Listed below are the maximum zone-centre phonon frequency without LO shift, Poisson's ratio, mean nearest-neighbour distance and transverse speed of sound of 10 crystals that contain tantalum, each of them calculated at the MACE-MPA-0 level with MACE 0.3.16.

```
crystal,"max. phonon at Γ, no LO shift (cm⁻¹)",Poisson's ratio,mean nearest-neighbour distance (Å),transverse speed of sound (km/s)
LaYTaNbO8 (P2),756.4,0.314,2.01,3.0
KLiTa2O6 (Pmm2),836.5,0.264,2.04,3.5
LuTaPb2O6 (R3),707.9,0.353,2.12,2.0
Ta5V3N8 (Amm2),672.1,0.270,2.14,3.6
TaNb4N5 (C2/m),557.1,0.399,2.17,2.6
TaNb3N4 (C2/m),567.5,0.367,2.17,2.9
HfTaPb2O6 (Fm-3m),682.0,0.330,2.21,2.4
TaNbCo6 (Fm-3m),261.1,0.295,2.58,3.2
ScTaGa2Ag2 (Pmc2_1),221.9,0.350,2.63,2.1
Ta2Mo2Si5Ge3 (Amm2),350.2,0.215,2.65,4.0
```

The mean nearest-neighbour distance and the maximum zone-centre phonon frequency without LO shift tend to run in opposite directions here: a larger mean nearest-neighbour distance usually goes together with a lower maximum zone-centre phonon frequency without LO shift. HfTaPb2O6 runs against this tendency: its mean nearest-neighbour distance of 2.21 Å is larger than that of TaNb4N5 (2.17 Å), yet its maximum zone-centre phonon frequency without LO shift, 682.0 cm⁻¹, is higher than the 557.1 cm⁻¹ found for TaNb4N5. Within this set, Ta2Mo2Si5Ge3 has the largest mean nearest-neighbour distance, at 2.65 Å, whereas LaYTaNbO8 has the smallest mean nearest-neighbour distance, at 2.01 Å.